The mean nearest-neighbour distance and surface energy of films with (100) faces

The following table presents calculated values of the mean nearest-neighbour distance and surface energy for 8 films with (100) faces. The calculations were performed in UPET with PET-OMat-S.

```
crystal	crystal structure	film	mean nearest-neighbour distance (Å)	surface energy (J/m²)
GeO2(100)	P4_2/mnm	8.8 Å	1.87	0.838
SiGeO4(100)	Cmmm	9.1 Å	1.78	1.124
Si3C(100)	Pmn2_1	8.4 Å	1.87	1.275
TiNiSi2(100)	Pmn2_1	9.5 Å	2.41	1.392
CoNiSi2(100)	Pmn2_1	4.7 Å	2.24	1.883
AlCo2Pt(100)	I4/mmm	7.3 Å	2.51	2.045
CuW(100)	P4/nmm	4.8 Å	2.50	2.391
MnFe6(100)	C2/m	13.1 Å	2.43	2.785
```

Of the crystals in the table, AlCo2Pt(100) has the largest mean nearest-neighbour distance (2.51 Å) and SiGeO4(100) the smallest (1.78 Å). As a general tendency, rather than a rule, the crystals with a larger mean nearest-neighbour distance are also those with a higher surface energy. AlCo2Pt(100) departs from this tendency: its mean nearest-neighbour distance is larger than that of MnFe6(100) (2.51 Å against 2.43 Å), yet its surface energy is lower (2.045 J/m² against 2.785 J/m²). A similar mean nearest-neighbour distance, 2.41 Å for TiNiSi2(100) and 2.43 Å for MnFe6(100), does not imply a similar surface energy: the values are 1.392 J/m² and 2.785 J/m².